**Crystals of space group P-31c that contain oxygen: density, formation energy and lattice parameter c**

Here we compare density, formation energy and lattice parameter c for 8 crystals of space group P-31c that contain oxygen. The values come from calculations with PBEsol, run in Quantum ESPRESSO 7.5.

| crystal | density (g/cm³) | formation energy (eV/atom) | c (Å) |
|---|---|---|---|
| Cr3O | 7.2 | −0.447 | 8.91 |
| Mo3O | 9.7 | −0.317 | 9.73 |
| Pb6O | 11.3 | −0.196 | 11.54 |
| Si6O | 3.4 | 0.091 | 8.16 |
| Ge6O | 6.5 | 0.062 | 9.46 |
| Ru3O | 10.9 | 0.032 | 10.43 |
| Sn6O | 7.5 | −0.208 | 10.77 |
| W3O | 17.6 | −0.085 | 9.47 |

Lattice parameter c spans from 8.16 Å for Si6O to 11.54 Å for Pb6O. So Pb6O has the largest lattice parameter c and Si6O the smallest lattice parameter c. As a rule, a higher density goes with a larger lattice parameter c. Some crystals may not follow it. Take W3O and Sn6O. W3O has the higher density, 17.6 g/cm³ against 7.5 g/cm³. But its lattice parameter c is smaller, 9.47 Å against 10.77 Å.